**Computed density of states near the Fermi level and distance to the site's neighbours for a set of point defects in crystals that contain palladium**

This table shows the density of states near the Fermi level and distance to the site's neighbours of 15 point defects in crystals that contain palladium. None of the values is measured: all were calculated in VASP with PBEsol.

| crystal | crystal structure | defect | DOS within 0.4 eV of the Fermi level (states/eV per atom) | mean distance to neighbours (Å) |
|---|---|---|---|---|
| PdPt3Si4 | Amm2 | 16.7% Co | 0.2 | 2.392 |
| Ta2PdS6 | – | 25% W, sheet | 0.2 | 2.448 |
| Ta2PdSe2S4 | – | 16.7% As, sheet | 0.3 | 2.939 |
| Pd3PtSi2Ge2 | Pm | 12.5% Sn | 0.3 | 2.720 |
| NiPdSiGe | Pmm2 | 12.5% Sn | 0.3 | 2.689 |
| CdPd5As | P4/mmm | 5% Zn | 0.3 | 2.810 |
| Pd2Pt2Si3Ge | Pm | 25% Au | 0.3 | 2.738 |
| In2Pd3PCl | R3m | S-doped, cell of 28 atoms | 0.4 | 2.296 |
| Ti2Pd3Si2 | R3m | Hf-doped, cell of 28 atoms | 0.4 | 2.846 |
| Ca2Pd3Ge | R-3m | 12.5% Zr | 0.5 | 3.136 |
| PdTe2 | CdI2 type | 16.7% Mo, −1% biaxial strain in the (0001) plane | 0.5 | 2.718 |
| TiZnCdPd | Pmm2 | 25% Al | 0.7 | 2.834 |
| NaLiPd6 | C2/m | 4.17% Pt, +2% biaxial strain in the (001) plane | 1.0 | 2.739 |
| Co2Ni3Pd | P3m1 | 8.33% Zn, −3% biaxial strain in the (0001) plane | 1.2 | 2.515 |
| Fe6PdPt | P4/mmm | 8.33% Ru | 1.2 | 2.604 |

The distance to the site's neighbours of Ca2Pd3Ge with 12.5% Zr, 3.136 Å, is the largest in the table, while that of S-doped In2Pd3PCl, 2.296 Å, is the smallest. No clear connection between the distance to the site's neighbours and the density of states near the Fermi level can be seen among the crystals listed. A similar distance to the site's neighbours does not mean a similar density of states near the Fermi level. Pd2Pt2Si3Ge with 25% Au (2.738 Å) and NaLiPd6 with 4.17% Pt (2.739 Å) show this, with densities of states near the Fermi level of 0.3 states/eV per atom and 1.0 states/eV per atom.